Results of a calculation of substitution energy, distance to the site's neighbours and change in volume per atom for gallium-doped crystals

Collected here are the substitution energy, distance to the site's neighbours and change in volume per atom of 9 gallium-doped crystals. None of the values is taken from experiment, since each was obtained in a MACE-MPA-0 calculation with MACE.

| crystal | crystal structure | defect | substitution energy (eV) | mean distance to neighbours (Å) | change in volume (%) |
|---|---|---|---|---|---|
| CaZnC2O6 | R-3 | Ga-doped, cell of 40 atoms | 1.817 | 1.7766 | 3.9 |
| SiGeO4 | P2_12_12 | Ga-doped, cell of 24 atoms | 0.541 | 1.9678 | 1.0 |
| In2Si2O7 | Fd-3m | Ga-doped, cell of 44 atoms | 3.189 | 1.9900 | 2.2 |
| CdS | wurtzite | Ga-doped, cell of 36 atoms | 0.194 | 2.3497 | −1.4 |
| Al6Co | R-3m | Ga-doped, cell of 28 atoms | 0.222 | 2.4536 | 0.3 |
| Be2SiGeAs4 | I-4 | Ga-doped, cell of 40 atoms | −0.046 | 2.4604 | 0.9 |
| AlCo | R-3m | Ga-doped, cell of 32 atoms | 0.338 | 2.6382 | 1.4 |
| Al | fcc | Ga-doped, cell of 27 atoms | 0.055 | 2.8662 | 0.2 |
| NaLi6Sc | R-3m | Ga-doped, cell of 32 atoms | −1.503 | 2.8851 | −1.7 |

The calculated substitution energy reaches its largest value for Ga-doped In2Si2O7, namely 3.189 eV, and its smallest for Ga-doped NaLi6Sc, namely −1.503 eV. On the whole, the substitution energy is higher where the change in volume per atom is larger, even if not every pair of crystals follows this pattern.

An exception to the trend appears when Ga-doped Be2SiGeAs4 is compared with Ga-doped CdS. The change in volume per atom of Ga-doped Be2SiGeAs4, 0.9 %, is larger than that of Ga-doped CdS, −1.4 %, and still its substitution energy is lower, −0.046 eV against 0.194 eV. Splitting the table into the 3 crystals that contain oxygen and the rest, we obtain mean substitution energy values of 1.849 eV and −0.123 eV, respectively. The defects are neutral, and their energies refer to atoms exchanged with the pure elements.